# Calculated density and volume per atom for crystals of four elements

For 14 crystals of four elements we calculated the density and volume per atom with r2SCAN, using VASP, and the results are collected in the table below.

| crystal | structure | density (g/cm³) | volume per atom (Å³) |
|---|---|---|---|
| MnFeNiPt | P4mm | 11.29 | 13.40 |
| Cd3Hg3Te5S | Pmmm | 8.24 | 27.01 |
| HgSnPbSe3 | P3m1 | 7.90 | 26.73 |
| Al3CoNiRu | P3m1 | 6.85 | 12.10 |
| Ti2NbCN2 | Amm2 | 6.24 | 10.15 |
| BaAl2SnO6 | R32 | 6.12 | 11.02 |
| Ba2ZrTiO6 | P4mm | 6.02 | 14.06 |
| AlInBiAs | P3m1 | 5.89 | 30.01 |
| GaCd2AgSe4 | I-42m | 5.55 | 26.86 |
| GaIn6As6P | R3m | 5.38 | 27.31 |
| AlInAsN | R3m | 5.16 | 18.58 |
| K2WBr3Cl3 | Fmm2 | 3.91 | 28.67 |
| Si2SbAs3O14 | P3 | 3.90 | 13.33 |
| Al2PbB2O7 | R32 | 3.86 | 14.16 |

At one end of the range sits MnFeNiPt, whose density is 11.29 g/cm³, and at the other end sits Al2PbB2O7, with 3.86 g/cm³. We see no clear connection between the volume per atom and the density among these crystals. To obtain the density, the mean atomic mass is divided by the volume per atom. For masses in u and volumes in Å³, the factor 1.6605 converts the result to g/cm³. MnFeNiPt and Si2SbAs3O14 have nearly the same volume per atom (13.40 Å³ and 13.33 Å³), yet their density differs clearly, 11.29 g/cm³ against 3.90 g/cm³.